Given below are mean nearest-neighbour distance and maximum zone-centre phonon frequency without LO shift of 11 crystals of space group Pm, as calculated with PET-OMat-S using UPET.

| crystal | mean nearest-neighbour distance (Å) | max. phonon at Γ, no LO shift (cm⁻¹) |
|---|---|---|
| B4PN3 | 1.6242 | 1077.14 |
| Ge5SnN8 | 1.8660 | 892.78 |
| Si3Ge2PbC2 | 2.1303 | 850.93 |
| Sc5Al3N8 | 2.1359 | 707.89 |
| LiZnBe2Al2 | 2.3237 | 581.54 |
| TaNi2PtSi4 | 2.3508 | 411.81 |
| Pt7IrSi6Ge2 | 2.4373 | 396.04 |
| Al2Ga4Sb3P3 | 2.4591 | 389.55 |
| Pd5PtSiGe2 | 2.5037 | 322.65 |
| Fe2Ni3Pd3 | 2.5436 | 274.10 |
| Ge2TeS | 2.5579 | 254.72 |

The mean nearest-neighbour distance and the maximum zone-centre phonon frequency without LO shift give exactly opposite orderings of all crystals listed. Ge2TeS has the largest mean nearest-neighbour distance in the table, at 2.5579 Å. B4PN3 has the smallest, at 1.6242 Å.